**Crystals of two elements and their Fermi velocities**

I ran PW91 calculations in FLEUR MaX-R8.1 for 19 crystals of two elements. The table gives their Fermi velocities. Before these calculations, the structures were relaxed with LDA. The mean atomic mass is simply taken from the composition.

| crystal | mean Fermi velocity (×10⁵ m/s) | mean atomic mass (u) |
|---|---|---|
| InSb (Pmmn) | 11.78 | 118.3 |
| InAg (P4/mmm) | 11.72 | 111.3 |
| AuPt (CsCl type) | 4.98 | 196.0 |
| TaGe (P6_3/mmc) | 4.33 | 126.8 |
| TiS (NiAs type) | 2.80 | 40.0 |
| CoRh (Cmmm) | 3.44 | 80.9 |
| AuPt (R-3m) | 6.56 | 196.0 |
| MnCo2 (CdI2 type) | 2.98 | 57.6 |
| TiS (WC type) | 2.27 | 40.0 |
| TaC (zinc blende) | 7.01 | 96.5 |
| CoRh (CsCl type) | 3.05 | 80.9 |
| VC (rock salt) | 4.84 | 31.5 |
| NiPt2 (fluorite) | 2.26 | 149.6 |
| TaC (rock salt) | 9.70 | 96.5 |
| MnNi (R-3m) | 2.91 | 56.8 |
| NiSi2 (fluorite) | 6.59 | 38.3 |
| NbC (rock salt) | 8.21 | 52.5 |
| Nb2W (CdI2 type) | 5.27 | 123.2 |
| TiGe (P6_3/mmc) | 3.20 | 60.2 |

There is no clear link between Fermi velocity and mean atomic mass among these crystals. The Fermi velocity of InSb is the highest here, 11.78 ×10⁵ m/s. The Fermi velocity of NiPt2 is the lowest, 2.26 ×10⁵ m/s. For the 3 crystals that contain titanium, I get a mean Fermi velocity of 2.76 ×10⁵ m/s. The remaining ones give 5.98 ×10⁵ m/s. Moving one element down its group, we get VC 4.84 ×10⁵ m/s, NbC 8.21 ×10⁵ m/s, TaC (rock salt) 9.70 ×10⁵ m/s. The Fermi velocity is higher at each step.